# Volume per atom and density for a set of crystals of four elements

The table below lists the volume per atom and density of 15 crystals of four elements, calculated with PET-OMat-S+D3(BJ) in UPET. The mean atomic mass is included for comparison. It follows from the formula and was not calculated.

| crystal | volume per atom (Å³) | density (g/cm³) | mean atomic mass (u) |
|---|---|---|---|
| CsLiCoF4 (P4/mmm) | 16.505 | 3.95 | 39.3 |
| P2TeSeS (C2/m) | 22.262 | 4.48 | 60.1 |
| AlGa2SbAs2 (P3m1) | 24.994 | 4.85 | 73.0 |
| In4SbAsP2 (Pm) | 28.598 | 5.21 | 89.7 |
| Sc3AlInN5 (R3m) | 10.923 | 5.27 | 34.7 |
| Zn4Te2SeS (Amm2) | 24.506 | 5.32 | 78.5 |
| K3TaNb2O9 (Cmmm) | 13.030 | 5.34 | 41.9 |
| Zn2AlGa3O8 (R-3m) | 10.355 | 5.67 | 35.4 |
| Li2TaNbO6 (R-3) | 10.705 | 5.95 | 38.4 |
| AlIn3AsN3 (Pm) | 16.992 | 5.97 | 61.0 |
| Sb3AsTe3Se3 (Cm) | 28.468 | 6.18 | 106.0 |
| TaInSe2S2 (Pm) | 22.886 | 6.26 | 86.3 |
| W2Mo2Se5S3 (P3m1) | 18.933 | 7.68 | 87.6 |
| Lu2AlGaO6 (Cm) | 11.698 | 7.70 | 54.3 |
| ZrTiPb2O6 (Imm2) | 13.545 | 7.96 | 64.9 |

Where the volume per atom is larger, the mean atomic mass is mostly higher as well. For AlGa2SbAs2 (volume per atom 24.994 Å³, mean atomic mass 73.0 u) and W2Mo2Se5S3 (volume per atom 18.933 Å³, mean atomic mass 87.6 u), the tendency fails: the larger volume per atom belongs to AlGa2SbAs2, yet its mean atomic mass is lower. Averaged over the 3 crystals that contain antimony, the volume per atom is 27.353 Å³, compared with 16.028 Å³ for the rest.